For 10 crystals that contain germanium, the effective hole mass and volume per atom were calculated with PBEsol using GPAW and are given below.

\begin{tabular}{lrr}
\hline
crystal & hole mass (mₑ) & volume per atom (Å³) \\
\hline
GePb2Te3 (P3m1) & 0.2 & 30.69 \\
Si2GeSnO8 (P2/m) & 1.3 & 9.31 \\
Si10Ge5Sn (P1) & 0.2 & 21.70 \\
Hf3GeO8 (P2/m) & 1.9 & 11.79 \\
Si2GeSnO8 (Pm) & 1.4 & 9.32 \\
GeO2 (Pccn) & 2.7 & 16.38 \\
Ag2GePbO4 (Ama2) & 2.5 & 14.77 \\
Be2SiGeAs2P2 (P1) & 0.3 & 18.09 \\
CsGeI2F (Pm) & 0.2 & 36.51 \\
SiGe (Pmna) & 0.1 & 21.45 \\
\hline
\end{tabular}

The largest volume per atom belongs to CsGeI2F (36.51 Å³). The smallest belongs to Si2GeSnO8 (P2/m) (9.31 Å³). As a tendency, the volume per atom is smaller for the crystals with a larger effective hole mass.

GeO2 does not follow this tendency: its effective hole mass is larger than that of Si2GeSnO8 (P2/m) (2.7 mₑ compared with 1.3 mₑ), yet its volume per atom is larger (16.38 Å³ compared with 9.31 Å³). Another case is GePb2Te3, whose effective hole mass (0.2 mₑ) is larger than that of SiGe (0.1 mₑ), while its volume per atom (30.69 Å³) is larger than that of SiGe (21.45 Å³).